Comparison of films with (11-20) faces by band gap, ionisation energy and electron affinity

For 14 films with (11-20) faces, the table gives the band gap, ionisation energy and electron affinity. These are calculated values, obtained with RPBE in SIESTA. The crystal structures were relaxed beforehand with PBE, a different method from the one used for the values here.

```
crystal,crystal structure,film,band gap (eV),ionisation energy (eV),electron affinity (eV)
YAlO3(11-20),R-3c,5.3 Å,4.12,5.98,1.86
BN(11-20),wurtzite,12.8 Å,4.12,6.67,2.56
ZnS(11-20),P6_3mc,7.7 Å,3.06,6.20,3.14
Mg2ZnCdS4(11-20),P3m1,10.1 Å,2.74,5.93,3.19
LaGaO3(11-20),R-3c,8.4 Å,2.68,5.81,3.13
Si3Ge2Sn(11-20),P3m1,"4.1 Å, H-capped",2.19,4.97,2.78
Ga2O3(11-20),R-3,5.1 Å,2.18,6.96,4.77
In5As2P2N(11-20),R3m,4.2 Å,1.70,5.06,3.36
In2SbAs(11-20),R3m,4.5 Å,1.43,4.79,3.36
GaAlP2(11-20),R3m,7.8 Å,1.42,5.43,4.01
La2ZnP2Te(11-20),P-6m2,9.2 Å,1.15,4.19,3.04
TiSiC2(11-20),P6_3mc,8.0 Å,0.92,3.90,2.98
Ba3SbN(11-20),P6_3/mmc,7.6 Å,0.81,1.39,0.59
AlB2P3(11-20),P3m1,6.8 Å,0.76,5.18,4.43
```

The ionisation energy spans a range from 1.39 eV for Ba3SbN(11-20) up to 6.96 eV for Ga2O3(11-20), which mark the lowest and highest values in the set. As a rough rule in this set, the higher the ionisation energy, the larger the band gap, with some pairs breaking the pattern. The trend does not hold for Ga2O3(11-20) compared with YAlO3(11-20). Although Ga2O3(11-20) has the higher ionisation energy, 6.96 eV against 5.98 eV, its band gap of 2.18 eV is smaller than the 4.12 eV of YAlO3(11-20). For the 3 entries that contain oxygen, the ionisation energy averages 6.25 eV. For all other entries the average is 4.88 eV.